### Calculated band gap, ionisation energy and electron affinity of films that contain aluminium

For 12 films that contain aluminium, the band gap, ionisation energy and electron affinity were calculated with LDA, using CP2K 2026.2, and are collected in the table that follows. It should be mentioned that the crystal structures had been relaxed with PBEsol before these values were calculated.

```
crystal,crystal structure,film,band gap (eV),ionisation energy (eV),electron affinity (eV)
Al6As5P(010),Cm,6.0 Å,0.32,5.488,5.2
AlB3As2P2(010),Cm,6.8 Å,0.39,5.306,4.9
AlAs(110),–,"14 Å, As at the surface",0.83,5.402,4.6
AlGa2AsP2(010),Cm,7.8 Å,1.10,5.450,4.4
Al2Ga2AsP2Cl3(100),–,"10 Å, As at the surface",1.22,5.472,4.3
Al2Ga2InAs5(11-20),R3m,8.1 Å,1.02,5.170,4.1
ScAlIn2As4(11-20),P3m1,8.4 Å,1.20,5.275,4.1
Al3In2As5(11-20),R3m,4.1 Å,1.73,5.515,3.8
ScAlN2(11-20),R-3m,9.1 Å,0.80,4.040,3.2
ScAlO3(11-20),R3c,10.1 Å,3.79,6.968,3.2
Al2O3(110),C2/m,11.3 Å,2.67,5.709,3.0
KAlTe2(101),I4/mcm,5.3 Å,2.12,4.692,2.6
```

- The electron affinity ranges from 2.6 eV for KAlTe2(101) to 5.2 eV for Al6As5P(010).
- The band gap and the electron affinity tend to move in opposite directions: where the band gap is larger, the electron affinity is mostly smaller.
- Consider, as a counterexample, Al2Ga2AsP2Cl3(100) and ScAlN2(11-20). The band gap is 1.22 eV for Al2Ga2AsP2Cl3(100) and 0.80 eV for ScAlN2(11-20), whereas the electron affinity is 4.3 eV and 3.2 eV, so the electron affinity of Al2Ga2AsP2Cl3(100) is larger despite its larger band gap.